# Computed gap between filled and empty levels and maximum atomic spin moment across point defects in crystals that contain silicon

The table below lists the calculated gap between filled and empty levels and maximum atomic spin moment of 7 point defects in crystals that contain silicon. All values were obtained with PBE in CP2K 2026.2. Structural relaxation had been done separately, with LDA, prior to the calculations reported here.

| crystal | crystal structure | defect | gap between filled and empty levels (eV) | max. spin moment of an atom (μB) |
|---|---|---|---|---|
| Si3Ge3N8 | C2 | B-doped, cell of 28 atoms | 0.000 | 0.16 |
| Si5GeN8 | Pm | N vacancy (site 2 of 8), cell of 27 atoms | 0.000 | 0.38 |
| ZrSiGe2O8 | C2/m | Bi-doped, cell of 48 atoms | 0.239 | 0.43 |
| TiSiN2O | P2_1 | N vacancy (next to 1 Si and 2 Ti), cell of 29 atoms | 0.392 | 0.56 |
| Si3N4 | P6_3/m | C-doped, cell of 28 atoms | 0.493 | 0.77 |
| Li2Si2O5 | Ccc2 | Cl-doped, cell of 36 atoms | 0.538 | 0.49 |
| SiO2 | P3_221 | Sb-doped, cell of 27 atoms | 0.746 | 0.51 |

When the crystals are compared pairwise, the one with the larger gap between filled and empty levels mostly has the larger maximum atomic spin moment too. Against this trend, Cl-doped Li2Si2O5 has a larger gap between filled and empty levels than the N vacancy in TiSiN2O (0.538 eV versus 0.392 eV), and still the maximum atomic spin moment of Cl-doped Li2Si2O5 is smaller: 0.49 μB against 0.56 μB. The comparison of Sb-doped SiO2 with C-doped Si3N4 also runs against the tendency. Although the gap between filled and empty levels of Sb-doped SiO2 is larger (0.746 eV against 0.493 eV), its maximum atomic spin moment of 0.51 μB is smaller than the 0.77 μB found for C-doped Si3N4. Averaged over the 3 crystals that contain germanium, the gap between filled and empty levels is 0.080 eV. For the remaining crystals the average is 0.542 eV.